Calculated elastic constant C11, elastic constant C12, volume per atom and elastic constant C44 of crystals that contain silicon

The table summarizes MACE-MPA-0 results from MACE for the elastic constant C11, elastic constant C12, volume per atom and elastic constant C44 of 15 crystals that contain silicon.

```
crystal	C11 (GPa)	C12 (GPa)	volume per atom (Å³)	C44 (GPa)
LaSi6 (P4/nbm)	139.8	81	18.2	19
SiGePbC (P3m1)	103.5	48	20.0	10
GdAg3Si2 (P6/mmm)	117.7	66	19.4	34
Hf3Nb2SiN6 (P-3m1)	332.5	181	11.0	123
Pd3Ru3Si2Ge (P-6)	284.4	155	14.2	107
LaTaSi2O8 (I-4m2)	314.2	57	12.1	55
Mn2Co2SiGe (P-6m2)	328.3	138	12.0	44
Zr3Si3N8 (R3)	216.1	80	11.9	57
TiNiSi4 (R-3m)	167.5	74	14.8	81
Pd2Si3Ge (Pn-3m)	146.9	111	17.1	0
TaWSi2 (P4/mmm)	218.2	184	15.7	15
SrSi2 (P6/mmm)	72.0	61	23.0	38
Ti12In2SiSn (P-6m2)	146.1	146	17.4	44
TiTa2SiC4 (P3m1)	268.1	128	13.0	50
Ni3Si2Ge (Pmm2)	186.0	153	12.1	85
```

Looking down the table, the crystals with a larger volume per atom mostly show a lower elastic constant C11. Pd3Ru3Si2Ge does not fit this tendency: its volume per atom is larger than that of Zr3Si3N8 (14.2 Å³ against 11.9 Å³), yet its elastic constant C11 is higher (284.4 GPa against 216.1 GPa). At one end of the range sits SrSi2, with a volume per atom of 23.0 Å³. At the other end is Hf3Nb2SiN6, with 11.0 Å³.